### Results for films with (10-10) faces that contain nitrogen: band gap, ionisation energy and electron affinity

The table below lists the band gap, ionisation energy and electron affinity of 7 films with (10-10) faces that contain nitrogen, all calculated with HSE06@PBE in GPAW. Before these calculations, the crystal structures had been relaxed with PBE.

\begin{tabular}{lrrrrr}
\hline
crystal & crystal structure & film & band gap (eV) & ionisation energy (eV) & electron affinity (eV) \\
\hline
In2AsN(10-10) & – & 8 Å, N at the surface & 0.58 & 5.13 & 4.56 \\
Ga3InN4(10-10) & – & 11 Å, In at the surface & 1.39 & 5.60 & 4.21 \\
AlGa5N6(10-10) & P31m & 4.8 Å & 2.49 & 6.40 & 3.92 \\
GaN(10-10) & wurtzite & 11.2 Å & 2.64 & 6.54 & 3.89 \\
AlN(10-10) & wurtzite & 10.8 Å & 3.86 & 6.55 & 2.69 \\
Al5GaN6(10-10) & P31m & 14.1 Å & 4.16 & 6.77 & 2.61 \\
BN(10-10) & wurtzite & 15.5 Å & 5.30 & 7.29 & 1.99 \\
\hline
\end{tabular}

In this set, band gap and electron affinity put the crystals in exactly opposite order. The largest band gap in this set belongs to BN(10-10) (5.30 eV). The smallest belongs to In2AsN(10-10) (0.58 eV).